For 10 crystals of two elements, this entry gives minimum optical phonon frequency, mean nearest-neighbour distance and maximum zone-centre phonon frequency without LO shift as obtained from PBEsol calculations in the unnamed code.

```
crystal,min. optical phonon at Γ (cm⁻¹),mean nearest-neighbour distance (Å),"max. phonon at Γ, no LO shift (cm⁻¹)"
Al2Pd (P-62m),29.69,2.597,361.78
Si5Ge (P-3m1),54.36,2.361,495.27
CuS (NiAs type),89.52,2.428,273.58
Cu3N (ReO3 type),92.31,1.882,672.65
Al7In (P4/mmm),92.54,2.855,297.01
NiS (NiAs type),93.78,2.340,291.24
Nb8Au (I4/mmm),98.59,2.810,235.39
TiPd3 (Cu3Au type),143.76,2.735,219.82
ZrTe (WC type),207.75,2.893,210.63
Al2Os (I4/mmm),252.24,2.603,465.43
```

In this set the mean nearest-neighbour distance is largest for ZrTe (2.893 Å) and smallest for Cu3N (1.882 Å). Crystals with a higher maximum zone-centre phonon frequency without LO shift tend to have a smaller mean nearest-neighbour distance. Against the trend, Al2Os combines a higher maximum zone-centre phonon frequency without LO shift than NiS (465.43 cm⁻¹ versus 291.24 cm⁻¹) with a larger mean nearest-neighbour distance (2.603 Å versus 2.340 Å).